# Films with (10-10) faces and their calculated density of states near the Fermi level and work function

Let's start with the table. It holds the density of states near the Fermi level and work function of 13 films with (10-10) faces, all computed with PBE in PySCF.

\begin{tabular}{lrrrr}
\hline
crystal & crystal structure & film & DOS within 0.2 eV of the Fermi level (states/eV per atom) & work function (eV) \\
\hline
Pd3Te4Cl2(10-10) & – & 11 Å, Cl at the surface & 0.329 & 5.995 \\
PtRu3(10-10) & – & 9 Å, Pt at the surface & 1.279 & 5.557 \\
Pd3P2Te4(10-10) & – & 11 Å, P at the surface & 0.493 & 5.203 \\
Pd3Te4I2(10-10) & – & 11 Å, I at the surface & 0.293 & 5.154 \\
Pd(10-10) & – & 14 Å, Pd at the surface & 2.133 & 5.045 \\
ReB2(10-10) & P6\_3/mmc & 7.6 Å & 0.306 & 4.947 \\
Ru(10-10) & – & 9 Å, Ru at the surface & 1.220 & 4.826 \\
AgPd5(10-10) & – & 14 Å, Ag at the surface & 1.855 & 4.739 \\
Au3PdSn2(10-10) & – & 12 Å, Pd at the surface & 0.427 & 4.671 \\
Al5Mo(10-10) & P6\_322 & 4.3 Å & 0.671 & 4.402 \\
AuSn(10-10) & – & 12 Å, Sn at the surface & 0.524 & 4.219 \\
TaNb2N3(10-10) & – & 8 Å, Ta at the surface & 0.476 & 3.982 \\
NbN(10-10) & – & 8 Å, Nb at the surface & 0.459 & 3.608 \\
\hline
\end{tabular}

Of all the crystals here, Pd(10-10) has the highest density of states near the Fermi level, at 2.133 states/eV per atom, and Pd3Te4I2(10-10) has the lowest, at 0.293 states/eV per atom. Knowing the density of states near the Fermi level of a crystal here doesn't let you guess its work function. There is no clear pattern between them.